## A table of crystals of three elements with their density and mean nearest-neighbour distance

This table holds calculated density and mean nearest-neighbour distance for 8 crystals of three elements. The method was r2SCAN, run in VASP 6.6.1. Bear in mind that the mean atomic mass is not a computed value. The formula fixes it.

| crystal | density (g/cm³) | mean atomic mass (u) | mean nearest-neighbour distance (Å) |
|---|---|---|---|
| TaW2Mo (Ama2) | 16.0 | 161.15 | 2.626 |
| Cd6Se5S (R3) | 5.4 | 91.78 | 2.613 |
| TiCo6Mo (P-6m2) | 9.3 | 62.18 | 2.442 |
| AlIn5N6 (P2/m) | 7.9 | 57.09 | 2.237 |
| W2MoN3 (Imm2) | 13.7 | 84.28 | 2.163 |
| HfGeO4 (P4/mmm) | 8.8 | 52.52 | 2.111 |
| TaV2N3 (P-6m2) | 9.6 | 54.14 | 2.105 |
| VSiO4 (I4_1md) | 4.5 | 23.84 | 1.778 |

Here mean atomic mass and mean nearest-neighbour distance mostly rise together. A higher mean atomic mass usually comes with a larger mean nearest-neighbour distance. W2MoN3 and TiCo6Mo break the pattern. With 84.28 u against 62.18 u, W2MoN3 has the higher mean atomic mass. Its mean nearest-neighbour distance of 2.163 Å is smaller than the 2.442 Å of TiCo6Mo. The mean nearest-neighbour distance ranges from 1.778 Å for VSiO4 to 2.626 Å for TaW2Mo.